# Calculated Poisson's ratio, elastic constant C11 and mean nearest-neighbour distance of crystals that contain tungsten

Listed below are 6 crystals that contain tungsten with their Poisson's ratio, elastic constant C11 and mean nearest-neighbour distance, all calculated with MACE-MPA-0+D3(BJ) using MACE 0.3.16.

```
crystal,structure,Poisson's ratio,C11 (GPa),mean nearest-neighbour distance (Å)
WMoTe4,P-6m2,0.25,142,2.723
WMoTe2Se2,P-6m2,0.26,142,2.631
WMoSe4,P-6m2,0.24,189,2.537
WSeS,P6_3mc,0.21,214,2.453
WS2,R3m,0.24,269,2.409
WMoS4,P-6m2,0.26,282,2.409
```

In the series WMoS4 2.409 Å, WMoSe4 2.537 Å, WMoTe4 2.723 Å, the mean nearest-neighbour distance rises at each step down the group. As a tendency, the mean nearest-neighbour distance and the elastic constant C11 move in opposite directions.